Below are 20 point defects in crystals that contain selenium with their defect formation energy and gap between filled and empty levels. All values were calculated with PBE+D3(BJ) using GPAW 26.7.0.

\begin{tabular}{lrrrr}
\hline
crystal & crystal structure & defect & defect formation energy (eV) & gap between filled and empty levels (eV) \\
\hline
W3MoSe5S3 & P3m1 & S vacancy (site 2 of 3), cell of 35 atoms & 3.71 & 0.51 \\
HfSe2 & CdI2 type & Hf interstitial, −0.5\% biaxial strain in the (0001) plane, cell of 28 atoms & 3.09 & 0.00 \\
Sb2Te2Se & P1 & Te-on-Se antisite (3-fold site), cell of 30 atoms & 0.23 & 0.12 \\
Mo2Se3S & P3m1 & Se vacancy (site 3 of 3), cell of 23 atoms & 3.08 & 0.00 \\
ZrHfSeS3 & P3m1 & Hf vacancy (next to 6 S), cell of 35 atoms & 7.34 & 0.36 \\
WSeS & Pm & W vacancy (site 2 of 4), cell of 23 atoms & 5.46 & 0.00 \\
Ga2SeS & P3m1 & Ga vacancy (site 8 of 8), cell of 47 atoms & 3.07 & 0.00 \\
Ga4Se3S & P3m1 & S interstitial, −2.4\% biaxial strain in the (0001) plane, cell of 33 atoms & 1.51 & 0.99 \\
HfSn2Se6 & C2/m & Se vacancy (next to 1 Hf and 2 Sn), cell of 26 atoms & 1.60 & 0.00 \\
WSe2 & P6\_3/mmc & W vacancy, −4.5\% biaxial strain in the (0001) plane, cell of 23 atoms & 2.97 & 0.00 \\
ZnPbTeSe & R3m & Te-on-Pb antisite, cell of 28 atoms & 1.25 & 0.37 \\
W3MoSe6S2 & P3m1 & S-on-W antisite (site 2 of 3), cell of 36 atoms & 4.79 & 0.00 \\
Se & P3\_121 & Se interstitial, cell of 28 atoms & 1.78 & 0.36 \\
Ga2TeSe & P3m1 & Ga interstitial, cell of 49 atoms & 1.27 & 0.00 \\
BiSe & P-3m1 & Bi vacancy (site 2 of 3), cell of 35 atoms & 1.76 & 0.00 \\
Mo2TeSeS2 & P3m1 & S vacancy (site 2 of 2), cell of 23 atoms & 3.63 & 0.00 \\
Mo4Se3S5 & P3m1 & Se vacancy (site 1 of 3), cell of 35 atoms & 2.76 & 0.19 \\
ZrSnSe2S2 & Pm & Zr vacancy, cell of 23 atoms & 6.56 & 0.20 \\
Sb4Te5Se & R-3m & Te vacancy (site 1 of 3), cell of 29 atoms & 1.73 & 0.17 \\
Ga4Te2SeS & P3m1 & S-on-Te antisite (site 2 of 2), cell of 32 atoms & -0.91 & 0.45 \\
\hline
\end{tabular}

Defect formation energy ranges from −0.91 eV for the S-on-Te antisite in Ga4Te2SeS to 7.34 eV for the Hf vacancy in ZrHfSeS3. Sorting by defect formation energy gives no recognisable order in gap between filled and empty levels. The mean defect formation energy is 1.20 eV among the 6 crystals that contain tellurium and 3.53 eV among the rest. The defects are neutral, and their energies refer to atoms exchanged with the pure elements.